We calculate the density and mean nearest-neighbour distance of 10 crystals that contain strontium with PET-MAD-S 1.6 in UPET, and the following table reports the results. The mean atomic mass does not come from the calculations. It follows directly from the formula.

| crystal | mean atomic mass (u) | density (g/cm³) | mean nearest-neighbour distance (Å) |
|---|---|---|---|
| BaSrHfTiO6 (Cm) | 55 | 6.86 | 2.13 |
| BaSrHfTiO6 (I-4) | 55 | 6.86 | 2.14 |
| SrAuSi3 (I4mm) | 74 | 6.30 | 2.67 |
| Ba2SrP2O8 (R-3m) | 42 | 4.99 | 1.78 |
| SrSe2 (I4/mmm) | 82 | 4.46 | 2.69 |
| SrCa2Ti3O9 (Amm2) | 30 | 4.33 | 2.00 |
| SrHgCl3 (R3c) | 79 | 4.15 | 2.90 |
| SrAlGe (P-6m2) | 62 | 4.07 | 2.80 |
| SrCaAsBr (P4/mmm) | 71 | 3.99 | 3.05 |
| BaSrCl2F2 (R-3m) | 56 | 3.61 | 2.80 |

The mean nearest-neighbour distance spans a range from 1.78 Å for Ba2SrP2O8 to 3.05 Å for SrCaAsBr. As a rule, though not without exception, the crystals with the larger mean nearest-neighbour distance also show the higher mean atomic mass. One exception concerns SrCaAsBr and SrSe2: SrCaAsBr has the larger mean nearest-neighbour distance, 3.05 Å compared with 2.69 Å, but its mean atomic mass, 71 u, is lower than the 82 u of SrSe2. A comparison of BaSrCl2F2 with SrAuSi3 gives one more exception. The mean nearest-neighbour distance is larger for BaSrCl2F2 (2.80 Å) than for SrAuSi3 (2.67 Å), but the mean atomic mass is lower for BaSrCl2F2 (56 u) than for SrAuSi3 (74 u). These calculations leave open whether each of the crystals can actually be made, and some are known only on paper.